## Electron affinity, ionisation energy and band gap in films that contain oxygen

The table below lists 10 films that contain oxygen. For each crystal it gives the electron affinity, ionisation energy and band gap. All values were calculated with r2SCAN+rVV10 in VASP. All structures had been relaxed in advance. That relaxation used PBEsol, a different method.

| crystal | crystal structure | film | electron affinity (eV) | ionisation energy (eV) | band gap (eV) |
|---|---|---|---|---|---|
| TiGe2O6(001) | C2 | 5.8 Å | 4.5 | 7.49 | 2.992 |
| SnSiO4(100) | P-42_1m | 8.9 Å | 5.3 | 7.81 | 2.519 |
| LuNbO4(001) | P2/c | 7.8 Å | 3.7 | 7.58 | 3.865 |
| RbSO2F(001) | P2_1/m | 6.8 Å | 1.7 | 6.60 | 4.892 |
| SiO2(0001) | P3_121 | 10.9 Å | 4.4 | 8.69 | 4.290 |
| Cd2As2O7(110) | C2/m | 16.4 Å | 5.1 | 7.58 | 2.431 |
| Li2AlGaO4(010) | C2/m | 7.1 Å | 2.9 | 6.10 | 3.175 |
| LaTaO4(001) | P2_1/c | 3.8 Å | 1.4 | 6.16 | 4.725 |
| YCuO2(11-20) | R-3m | 3.5 Å | 2.2 | 4.91 | 2.754 |
| ScPO4(110) | I4_1/amd | 7.0 Å | 3.5 | 8.19 | 4.720 |

The band gap and the electron affinity tend to move in opposite directions. Where the band gap is larger, the electron affinity is usually smaller. A few crystals may not follow this. The trend has exceptions, and SiO2(0001) and YCuO2(11-20) are one example. SiO2(0001) has a larger band gap than YCuO2(11-20) (4.290 eV versus 2.754 eV). Still, the electron affinity of SiO2(0001) is larger (4.4 eV versus 2.2 eV).